Films that contain niobium, with calculated mean nearest-neighbour distance and surface energy

The table listed the mean nearest-neighbour distance and surface energy of 12 films that contain niobium, calculated with MACE-MPA-0 in MACE 0.3.16.

\begin{tabular}{lrrrr}
\hline
crystal & crystal structure & film & mean nearest-neighbour distance (Å) & surface energy (J/m²) \\
\hline
NaNbO3(10-11) & R-3 & 4.5 Å & 1.96 & 0.61 \\
NbGaSi2(001) & P2\_1 & 15.0 Å & 2.54 & 0.88 \\
NbAlO4(010) & Pbcn & 16.9 Å & 1.87 & 0.91 \\
LiNbS2(11-20) & P6\_3/mmc & 8.3 Å & 2.45 & 1.16 \\
NbMn(10-10) & R-3m & 5.2 Å & 2.44 & 1.34 \\
NbAlN2(11-20) & P-3m1 & 5.8 Å & 1.97 & 1.90 \\
TaNbAl6(010) & C2/m & 5.7 Å & 2.68 & 2.05 \\
TaNb3(110) & Fm-3m & 4.6 Å & 2.78 & 2.07 \\
TiNbRu2(110) & P4/mmm & 4.4 Å & 2.61 & 2.12 \\
NbN(11-20) & WC type & 14.6 Å & 2.19 & 2.40 \\
TaNbN2(100) & Imm2 & 8.7 Å & 2.14 & 2.57 \\
ScNb2VB4(010) & Amm2 & 6.6 Å & 2.05 & 2.73 \\
\hline
\end{tabular}

- No clear relation between the mean nearest-neighbour distance and the surface energy appeared in this table.
- With a mean nearest-neighbour distance of 1.96 Å, NaNbO3(10-11) was close to NbAlN2(11-20) (1.97 Å), but its surface energy of 0.61 J/m² differed clearly from the 1.90 J/m² of NbAlN2(11-20).
- The surface energy ranged from 0.61 J/m² for NaNbO3(10-11) to 2.73 J/m² for ScNb2VB4(010).
- For the 3 crystals that contain nitrogen, the mean surface energy came to 2.29 J/m². The remaining crystals averaged 1.54 J/m².